### The formation energy and elastic constant C44 of crystals that contain carbon from calculation

We calculated the formation energy and elastic constant C44 of 15 crystals that contain carbon with SevenNet-0 in SevenNet 0.13.0 and list the results below.

```
crystal	formation energy (eV/atom)	C44 (GPa)
K5AuCS (R3m)	-0.0893	0.0
TiNb2C (R-3m)	-0.4002	18.8
HgSnCO (R3m)	0.1937	31.4
Cd2Co6CN (P4/mmm)	-0.0008	54.4
NbSiC2 (P-4m2)	-0.0014	55.2
CrMoC2 (R-3m)	0.0730	64.3
TiNbCr2C2 (P4mm)	-0.4907	64.8
HfVMoC2 (R3m)	-0.4844	67.6
ZnCo3C (Pm-3m)	-0.0597	70.8
TaC (rock salt)	-0.6362	86.3
HfAlC2 (R-3m)	-0.2587	89.8
Ti2VCN2 (P-3m1)	-1.2494	106.5
Zr3CN2 (P-3m1)	-1.4615	125.6
Hf2TiC3 (P-3m1)	-0.9335	168.8
Ta4NbC5 (R-3m)	-0.6196	176.4
```

HgSnCO has the highest formation energy in the table, at 0.1937 eV/atom, and Zr3CN2 the lowest, at −1.4615 eV/atom. Ordered by formation energy, the crystals fall roughly into the reverse order of elastic constant C44. CrMoC2 is an exception: its formation energy is higher than that of K5AuCS (0.0730 eV/atom against −0.0893 eV/atom), yet its elastic constant C44 is higher (64.3 GPa against 0.0 GPa). Of the crystals listed, 3 contain nitrogen. Their formation energy averages −0.9039 eV/atom, that of the others −0.3089 eV/atom.